**Summary of volume per atom, minimum direct gap and density for crystals of space group R3m**

The following table gives the volume per atom, minimum direct gap and density of 10 crystals of space group R3m, as calculated in VASP with PBEsol. No calculation was needed for the mean atomic mass, since it follows from the formula.

| crystal | volume per atom (Å³) | mean atomic mass (u) | minimum direct gap (eV) | density (g/cm³) |
|---|---|---|---|---|
| KNO3 | 15.345 | 20.2 | 2.97 | 2.2 |
| LaH3C3O6 | 10.473 | 21.1 | 4.06 | 3.3 |
| Al3Ga4P7 | 20.264 | 41.2 | 1.77 | 3.4 |
| CuSiSbS | 21.373 | 61.4 | 0.89 | 4.8 |
| VInGeC | 18.578 | 62.6 | 0.58 | 5.6 |
| Zn3Ga2O6 | 11.123 | 39.2 | 0.94 | 5.9 |
| Ti2AlNi2Sb | 15.956 | 60.3 | 0.49 | 6.3 |
| ScGa2InN4 | 10.667 | 44.4 | 1.68 | 6.9 |
| MgPb4TeSe4 | 27.816 | 129.7 | 0.25 | 7.7 |
| Y2Ni2BiSb | 21.137 | 104.3 | 0.98 | 8.2 |

In most cases, a higher density goes together with a higher mean atomic mass. Comparing ScGa2InN4 with VInGeC shows an exception. The density of ScGa2InN4 is higher (6.9 g/cm³ against 5.6 g/cm³), while its mean atomic mass is lower (44.4 u against 62.6 u).

Density equals mean atomic mass divided by volume per atom. For VInGeC, the mean atomic mass is higher than for ScGa2InN4, but the volume per atom is 18.578 Å³ against 10.667 Å³. The larger volume explains why VInGeC is still the less dense of the two. The highest density in the table belongs to Y2Ni2BiSb (8.2 g/cm³), and the lowest belongs to KNO3 (2.2 g/cm³).